The elastic constant C11, density and minimum optical phonon frequency of selected crystals that contain platinum, as calculated

The table below collects the elastic constant C11, density and minimum optical phonon frequency for 13 crystals that contain platinum. Every value comes from a PET-OMAD-S calculation carried out in UPET.

```
crystal	C11 (GPa)	density (g/cm³)	min. optical phonon at Γ (cm⁻¹)
Al2PtRh (P4/mmm)	186	10.66	108.2
LiCd2Pt (Heusler)	101	10.59	124.2
InPt3 (Cu3Au type)	257	18.28	107.8
ZnAgPt2 (P4/mmm)	273	15.80	73.5
Al2Cu5Pt (R-3m)	248	9.44	59.7
PtBi (NiAs type)	144	14.85	63.0
PtSb2 (Pa-3)	184	10.80	70.3
Cd7Pt3 (Im-3m)	120	11.06	15.8
ZrPt2Si2 (I4/mmm)	245	11.36	67.9
YPtAs (half-Heusler)	157	9.35	120.4
ZnAgPt6 (P4/mmm)	274	18.73	76.9
Pt2PbTeS2 (P-4m2)	84	9.13	10.4
Mg3Pt2 (P6_3/mmc)	93	7.83	43.5
```

- The elastic constant C11 is highest for ZnAgPt6, with 274 GPa, and lowest for Pt2PbTeS2, with 84 GPa.
- As a rule, though not without exceptions, the crystals whose density is higher are also those whose elastic constant C11 is higher.
- An example that runs the other way is PtBi, whose density of 14.85 g/cm³ is higher than the 9.44 g/cm³ of Al2Cu5Pt, while its elastic constant C11, 144 GPa, is lower than the 248 GPa found for Al2Cu5Pt.
- Although the density of Al2PtRh is close to that of LiCd2Pt, at 10.66 g/cm³ compared with 10.59 g/cm³, the two crystals have clearly different elastic constants C11, 186 GPa for Al2PtRh and 101 GPa for LiCd2Pt.